# Summary of defect formation energy, maximum shift of a host atom and outward shift of the neighbours for point defects in crystals that contain phosphorus

The following table gives defect formation energy, maximum shift of a host atom and outward shift of the neighbours for 9 point defects in crystals that contain phosphorus. These are calculated values, obtained with the unnamed plane-wave code at the PBEsol level.

| crystal | crystal structure | defect | defect formation energy (eV) | max. shift of a host atom (Å) | mean outward shift of neighbours (Å) |
|---|---|---|---|---|---|
| TaNbP2 | Pc | Ta-on-Nb antisite, cell of 32 atoms | 0.15 | 0.005 | 0.00 |
| Al2In5P5N2 | Imm2 | In-on-Al antisite (next to 4 P), cell of 28 atoms | 0.88 | 0.144 | 0.14 |
| Na6BiP | P-6m2 | Na vacancy (11-fold site), cell of 23 atoms | 1.00 | 0.505 | −0.11 |
| Fe3P | I-4 | Fe-on-P antisite, cell of 32 atoms | 1.43 | 0.055 | 0.00 |
| K4ZnP2 | R-3m | P vacancy, +1% biaxial strain in the (0001) plane, cell of 27 atoms | 2.48 | 0.384 | −0.38 |
| CaCuP | P6_3/mmc | Ca vacancy, cell of 23 atoms | 3.58 | 0.072 | −0.02 |
| GaP | zinc blende | P vacancy, cell of 31 atoms | 3.59 | 0.191 | −0.19 |
| AlGa3In2P6 | P3m1 | In-on-P antisite (site 5 of 6), cell of 36 atoms | 3.60 | 0.247 | 0.22 |
| Al3GaAs3P | Pm | Al-on-P antisite, cell of 32 atoms | 3.81 | 0.204 | 0.15 |

Comparing outward shift of the neighbours with maximum shift of a host atom across the table shows no obvious pattern.